### Crystals of space group P-4m2 compared by elastic constant C11, bulk modulus and minimum optical phonon frequency

The table lists the elastic constant C11, bulk modulus and minimum optical phonon frequency of 9 crystals of space group P-4m2. All values were calculated with PET-OMat-S in UPET.

```
crystal,C11 (GPa),bulk modulus (GPa),min. optical phonon at Γ (cm⁻¹)
TiV3Mo8,265.26,194.0,110
Hf4TiSi2GeO16,371.33,208.3,75
TiV3W8,317.79,211.0,86
NiPd2IrGe2,196.87,161.5,63
NbPt2Mo5,394.54,239.1,78
Fe2Co3Ni3,235.64,175.1,157
Al2Ni3Cu3,214.90,157.2,145
Ge3Pb,79.36,46.3,43
TiV3Cr8,299.23,203.7,162
```

Knowing the elastic constant C11 of a crystal in this table says little about its minimum optical phonon frequency. Split the table into the 3 crystals that contain germanium and the rest. The mean minimum optical phonon frequency is 60 cm⁻¹ for the first group and 123 cm⁻¹ for the second. TiV3Cr8 has the highest minimum optical phonon frequency in the table, at 162 cm⁻¹. Ge3Pb has the lowest, at 43 cm⁻¹. Along TiV3Cr8 162 cm⁻¹, TiV3Mo8 110 cm⁻¹, TiV3W8 86 cm⁻¹, only one element changes, each time to the next one down its group. The minimum optical phonon frequency drops with each step.